## Calculated change in volume per atom, maximum atomic spin moment, gap between filled and empty levels and distance to the site's neighbours for point defects in crystals that contain lithium

We look at 10 point defects in crystals that contain lithium in this table. The change in volume per atom, maximum atomic spin moment, gap between filled and empty levels and distance to the site's neighbours were calculated with PBE, using VASP.

| crystal | crystal structure | defect | change in volume (%) | max. spin moment of an atom (μB) | gap between filled and empty levels (eV) | mean distance to neighbours (Å) |
|---|---|---|---|---|---|---|
| Li2NbBiO6 | R-3 | 16.7% P | 36.10 | 0.33 | 0.54 | 2.41 |
| Li2AlGaO4 | C222_1 | Sn-doped, cell of 32 atoms | 3.40 | 0.21 | 0.00 | 2.09 |
| Li6Hf2O7 | C2/c | Y-doped, cell of 30 atoms | 2.81 | 0.20 | 0.00 | 2.25 |
| LiBiF6 | R-3 | Hf-doped, cell of 32 atoms | 2.65 | 0.13 | 0.00 | 2.01 |
| Li2ZrWO6 | R3 | 8.33% N | 1.09 | 0.47 | 0.26 | 2.21 |
| Li4H3BrO3 | P2_1/m | 6.25% Co | 0.03 | 1.80 | 0.62 | 2.15 |
| Li2CuW2O8 | P-1 | 6.25% N | -0.12 | 0.41 | 0.00 | 1.95 |
| LiTaO3 | R-3 | 25% W | -0.81 | 0.65 | 0.09 | 2.00 |
| Li3SbTe4 | P-43m | P-doped, cell of 32 atoms | -2.23 | 0.26 | 0.00 | 2.61 |
| LiYS2 | R-3m | 14.3% Ti | -2.52 | 0.73 | 0.10 | 2.55 |

In most cases a larger maximum atomic spin moment goes with a larger gap between filled and empty levels. Compare LiTaO3 with 25% W with Li2NbBiO6 with 16.7% P. The maximum atomic spin moment is 0.65 μB for LiTaO3 with 25% W and 0.33 μB for Li2NbBiO6 with 16.7% P. By the tendency, you would expect the opposite of what we find: the gap between filled and empty levels of LiTaO3 with 25% W is smaller, 0.09 eV against 0.54 eV.